Table of maximum atomic spin moment and density of states near the Fermi level for point defects in crystals that contain cobalt

We use VASP to calculate, with PBEsol, the maximum atomic spin moment and density of states near the Fermi level of 15 point defects in crystals that contain cobalt. The table collects the results.

```
crystal	crystal structure	defect	max. spin moment of an atom (μB)	DOS within 0.4 eV of the Fermi level (states/eV per atom)
CoWSi4	P4/mmm	Co interstitial, cell of 25 atoms	0.27	0.36
SrCo2P2	I4/mmm	25% Sb	0.40	0.72
Mn2Co2N	Cmmm	Co vacancy, cell of 24 atoms	2.52	0.88
Mn2Fe2Co	I4mm	Pt-doped, cell of 25 atoms	2.50	1.21
Al4Co3Ir	P4/mmm	8.33% Mn	0.00	0.41
NbAlCo2	Heusler	Nb-on-Co antisite, cell of 32 atoms	0.92	0.66
CoCuPt2	Pmmm	Cu vacancy, cell of 31 atoms	2.02	0.99
Fe3Co5Pd2	P3m1	11.1% Cu	2.69	1.16
Co2AuSn	Pmmm	Ga-doped, +1% biaxial strain in the (100) plane, cell of 32 atoms	0.75	1.02
Zn2Co3	P3m1	5.56% Al	1.53	0.89
FeCoPt2	Cmmm	12.5% Ni	2.97	1.02
Co5Pd	P4/mmm	5% Cu	1.73	1.08
Co3W	P6_3/mmc	Pd-doped, cell of 24 atoms	0.33	0.83
CoO	R-3m	Co vacancy, cell of 27 atoms	2.31	0.90
AlCo	WC type	Fe-doped, cell of 36 atoms	1.12	0.76
```

We find the largest maximum atomic spin moment for FeCoPt2 with 12.5% Ni, at 2.97 μB, and the smallest maximum atomic spin moment for Al4Co3Ir with 8.33% Mn, at 0.00 μB. The density of states near the Fermi level and the maximum atomic spin moment mostly go up together in this table. Compare Ga-doped Co2AuSn and the Co vacancy in Mn2Co2N. The density of states near the Fermi level of Ga-doped Co2AuSn is higher, 1.02 states/eV per atom against 0.88 states/eV per atom, but its maximum atomic spin moment is smaller: 0.75 μB against 2.52 μB. On average, the maximum atomic spin moment is 2.72 μB for the 3 crystals that contain iron and 1.16 μB for the others.